Calculated estimated Vickers hardness and formation energy for crystals of space group P3m1 that contain tin

Let us work through a set of 11 crystals of space group P3m1 that contain tin. Their estimated Vickers hardness and formation energy were calculated with UPET at the PET-OMAD-S level and are listed below.

| crystal | estimated Vickers hardness (GPa) | formation energy (eV/atom) |
|---|---|---|
| Ge11Sn | 5.21 | 0.03 |
| SiGe4Sn | 4.86 | 0.05 |
| Ge5Sn7 | 3.03 | 0.06 |
| Si3Ge9Sn4 | 4.63 | 0.07 |
| GeSn | 3.46 | 0.07 |
| Si5Sn | 5.73 | 0.10 |
| Si3Sn | 5.45 | 0.13 |
| SiSn | 4.18 | 0.14 |
| Si7Sn5 | 3.69 | 0.17 |
| SiSnC2 | 16.35 | 0.41 |
| GeSn2C | 4.75 | 0.63 |

Of all the crystals listed, GeSn2C has the highest formation energy, 0.63 eV/atom, while Ge11Sn has the lowest, 0.03 eV/atom. Comparing estimated Vickers hardness with formation energy, we find no clear relation between the two in this table.